**Crystals of two elements and their band gaps**

We calculated the band gaps of 11 crystals of two elements. The method was r2SCAN+D3(BJ). The calculations ran in GPAW. These calculations start from structures relaxed with r2SCAN. Note the difference between the columns. The mean atomic mass follows from the formula, not from the calculations.

```
crystal    structure  band gap (eV)  mean atomic mass (u)
SiC      zinc blende           1.74                 20.05
BCl3          P6_3/m           1.54                 29.29
Ca3P2          P-3m1           1.68                 36.44
CaCl2           Pbcn           6.19                 36.99
K3P            Fm-3m           1.45                 37.07
MgSe        wurtzite           3.38                 51.64
AlAg            Cmmm           0.00                 67.43
SrCu5         P6/mmm           0.00                 67.56
SiSn           P-6m2           0.38                 73.40
BaGe2      CdI2 type           0.00                 94.20
InSb            C2/m           0.00                118.29
```

As a rule, a larger band gap goes with a lower mean atomic mass in this table. The tendency does not hold for MgSe and BCl3. The band gap of MgSe is 3.38 eV, that of BCl3 is 1.54 eV. The mean atomic mass of MgSe is 51.64 u, that of BCl3 is 29.29 u, so it is higher for MgSe.